Crystals of space group Cmmm that contain ruthenium compared by Young's modulus, formation energy, bulk modulus and Debye temperature

In this section we look at 7 crystals of space group Cmmm that contain ruthenium, whose Young's modulus, formation energy, bulk modulus and Debye temperature were calculated with PBEsol in VASP 6.6.1 and are given in the table below.

| crystal | Young's modulus (GPa) | formation energy (eV/atom) | bulk modulus (GPa) | elastic Debye temperature (K) |
|---|---|---|---|---|
| RuWO4 | 305 | -1.62 | 281.25 | 538 |
| RuGeO4 | 289 | -1.37 | 243.35 | 635 |
| Al3CuRu2 | 262 | -0.60 | 188.19 | 527 |
| Al3Ni2Ru | 206 | -0.69 | 187.93 | 492 |
| TiRu2 | 204 | -0.26 | 246.41 | 383 |
| SrCaRu4P4 | 177 | -0.95 | 93.06 | 434 |
| Al4RuMo | 128 | -0.34 | 158.40 | 389 |

- Of the crystals in the table, RuWO4 has the highest Young's modulus, 305 GPa, and Al4RuMo the lowest, 128 GPa.
- The table suggests that the Young's modulus generally follows the Debye temperature: crystals whose Debye temperature is higher mostly have a Young's modulus that is higher too.
- The tendency does not hold for RuGeO4 and RuWO4. With a higher Debye temperature (635 K against 538 K), RuGeO4 still has a lower Young's modulus (289 GPa against 305 GPa).
- With 383 K and 389 K, TiRu2 and Al4RuMo hardly differ in Debye temperature, and yet the Young's modulus of TiRu2, 204 GPa, is clearly distinct from that of Al4RuMo, 128 GPa.